Change in volume per atom and gap between filled and empty levels across niobium-doped crystals that contain oxygen

Here we give the change in volume per atom and gap between filled and empty levels for 11 niobium-doped crystals that contain oxygen. These are calculated values, obtained with PBEsol in the unnamed plane-wave code.

| crystal | crystal structure | defect | change in volume (%) | gap between filled and empty levels (eV) |
|---|---|---|---|---|
| ScTaO4 | P2/c | Nb-doped, cell of 24 atoms | -0.061 | 3.770 |
| CaTa4O11 | P6_322 | Nb-doped, cell of 32 atoms | -0.001 | 3.409 |
| LaVO4 | I4_1/amd | Nb-doped, cell of 36 atoms | 1.463 | 3.151 |
| K3TaO8 | I-42m | Nb-doped, cell of 48 atoms | -0.053 | 3.001 |
| MgTiTa2O8 | P2 | Nb-doped, cell of 24 atoms | -0.055 | 2.702 |
| BiVO4 | I4_1/a | Nb-doped, cell of 24 atoms | 1.680 | 2.092 |
| Ni2SiO4 | spinel | Nb-doped, cell of 28 atoms | 4.200 | 0.000 |
| Zr3HfO8 | I-42m | Nb-doped, cell of 48 atoms | -0.360 | 0.000 |
| PbTiO3 | P4mm | Nb-doped, +2% biaxial strain in the (001) plane, cell of 40 atoms | 0.219 | 0.000 |
| PbO2 | Pa-3 | Nb-doped, cell of 48 atoms | -0.854 | 0.000 |
| ZrTi3O8 | Pm | Nb-doped, cell of 24 atoms | 3.007 | 0.000 |

We see no consistent pattern linking gap between filled and empty levels to change in volume per atom among these crystals. Mean gap between filled and empty levels: 3.220 eV for the 4 crystals that contain tantalum, 0.749 eV for all others.